Below are 14 crystals of two elements. For each one, the table gives transverse speed of sound and bulk modulus. The values come from PBE+D3 calculations in VASP.

```
crystal             transverse speed of sound (km/s)  bulk modulus (GPa)
BN (zinc blende)                              10.572              379.46
SiC (zinc blende)                              7.712              217.59
BP (zinc blende)                               7.450              166.26
BAs (zinc blende)                              4.957              134.80
SnC (zinc blende)                              3.580              129.31
AlAs (zinc blende)                             3.311               70.53
Mg3P2 (P-3m1)                                  3.648               65.82
GaAs (zinc blende)                             2.836               64.77
ZnSe (zinc blende)                             2.308               63.99
AlSb (zinc blende)                             2.665               52.79
InAs (zinc blende)                             2.119               51.66
CdSe (wurtzite)                                1.535               49.49
GaSb (zinc blende)                             2.338               48.95
InSb (zinc blende)                             1.900               40.91
```

BN has the highest transverse speed of sound, at 10.572 km/s. CdSe has the lowest, at 1.535 km/s. Compare transverse speed of sound and bulk modulus. In most cases, the crystal with the higher transverse speed of sound also has the higher bulk modulus. The tendency does not hold for GaSb and InAs. The transverse speed of sound is 2.338 km/s for GaSb and 2.119 km/s for InAs. The bulk modulus is 48.95 GPa for GaSb and 51.66 GPa for InAs, so lower for GaSb. 3 crystals here contain boron. Their mean transverse speed of sound is 7.660 km/s. For the others, it is 3.087 km/s. The transverse speed of sound falls down the group in BAs 4.957 km/s, AlAs 3.311 km/s, GaAs 2.836 km/s, InAs 2.119 km/s. There is no step where it rises.